The table summarizes r2SCAN results from GPAW for the defect formation energy and maximum gap near the Fermi level of 17 point defects in crystals that contain tellurium.

| crystal | crystal structure | defect | defect formation energy (eV) | max. gap near the Fermi level (eV) |
|---|---|---|---|---|
| Pb2TeS | R-3m | S-on-Te antisite, cell of 28 atoms | -0.232 | 0.933 |
| CdCu2SnTe4 | I-42m | Cd vacancy, cell of 31 atoms | 1.668 | 0.233 |
| Cd6TeSe5 | Cm | Se vacancy (site 5 of 5), cell of 23 atoms | 3.183 | 1.108 |
| As2Te3 | – | Te-on-As antisite, sheet, cell of 30 atoms | 0.840 | 0.733 |
| Ge4Te3Se | Cm | Se-on-Te antisite (site 1 of 2), cell of 24 atoms | -0.172 | 0.481 |
| SnPb4Te3Se2 | R3m | Pb vacancy (site 2 of 4), cell of 29 atoms | 1.811 | 0.990 |
| CdPb4Te4S | R3m | Te-on-Pb antisite (site 2 of 4), cell of 30 atoms | 1.961 | 0.625 |
| Rb4TeS | R-3m | Rb vacancy (4-fold site), cell of 23 atoms | 2.967 | 2.202 |
| Ge7Te6Se | R3 | Ge vacancy (site 3 of 3), cell of 27 atoms | 0.359 | 0.791 |
| Zn3Te2Se | P3m1 | Se interstitial, cell of 25 atoms | 1.771 | 1.386 |
| InTlTe2 | I4/mcm | Te interstitial, cell of 33 atoms | 1.667 | 0.576 |
| Zn6TeSe3S2 | P3m1 | S-on-Se antisite (site 1 of 3), cell of 36 atoms | -0.239 | 0.812 |
| Pb4Te2SeS | Pmm2 | S-on-Se antisite, cell of 32 atoms | 0.071 | 0.646 |
| CsRbTeSe4 | Cm | Te-on-Se antisite (site 2 of 2), cell of 28 atoms | 0.194 | 1.227 |
| Al2TeSe | – | Se-on-Te antisite, sheet, cell of 36 atoms | -0.894 | 2.126 |
| PbTe | rock salt | Te interstitial, cell of 33 atoms | 2.381 | 0.541 |
| ZnCd4Te5 | R3m | Te vacancy (site 2 of 5), cell of 29 atoms | 2.958 | 1.132 |

We find no consistent pattern linking the defect formation energy to the maximum gap near the Fermi level in this table. A close match in defect formation energy does not guarantee a similar maximum gap near the Fermi level. For the Rb vacancy in Rb4TeS and the Te vacancy in ZnCd4Te5, the defect formation energy is 2.967 eV and 2.958 eV, while the maximum gap near the Fermi level is 2.202 eV and 1.132 eV.

The mean defect formation energy is 2.442 eV among the 4 crystals that contain cadmium and 0.810 eV among the rest. Of all entries, the Se vacancy in Cd6TeSe5 shows the highest defect formation energy, 3.183 eV, and the Se-on-Te antisite in Al2TeSe the lowest, -0.894 eV. All defects considered here are neutral. Their energies are for atoms exchanged with the pure elements.